**Point defects in crystals that contain molybdenum and their change in volume per atom and distance to the site's neighbours**

We consider here 9 point defects in crystals that contain molybdenum, whose change in volume per atom and distance to the site's neighbours were computed with PET-OMAD-S in UPET and are listed in the table that follows.

```
crystal    crystal structure                                            defect  change in volume (%)  mean distance to neighbours (Å)
MoC                NiAs type                        In-doped, cell of 36 atoms                 1.562                           2.3082
MoSiGe                Pmn2_1                                          12.5% Al                 0.014                           2.7200
Li2HfMoO6                 R3                        Nb-doped, cell of 40 atoms                 1.155                           1.9859
TaAl5CuMo             P4/mmm                        Ga-doped, cell of 32 atoms                −0.093                           2.7683
Zr3Mo3Si2                R32  12.5% Zn, −2% biaxial strain in the (0001) plane                 0.286                           2.8658
MoAs2                   C2/m                                            25% Ta                 1.873                           2.8029
WMoN2                  P-6m2   5.56% O, +1% biaxial strain in the (0001) plane                 0.710                           2.2973
Pt2MoSi3              Pmc2_1                                          12.5% Pd                −0.201                           2.4465
TiMoC                   P3m1                                             25% O                −0.347                           2.1206
```

One looks in vain here for a systematic link between the distance to the site's neighbours and the change in volume per atom. The extremes of change in volume per atom are found in MoAs2 with 25% Ta (1.873 %) and TiMoC with 25% O (−0.347 %).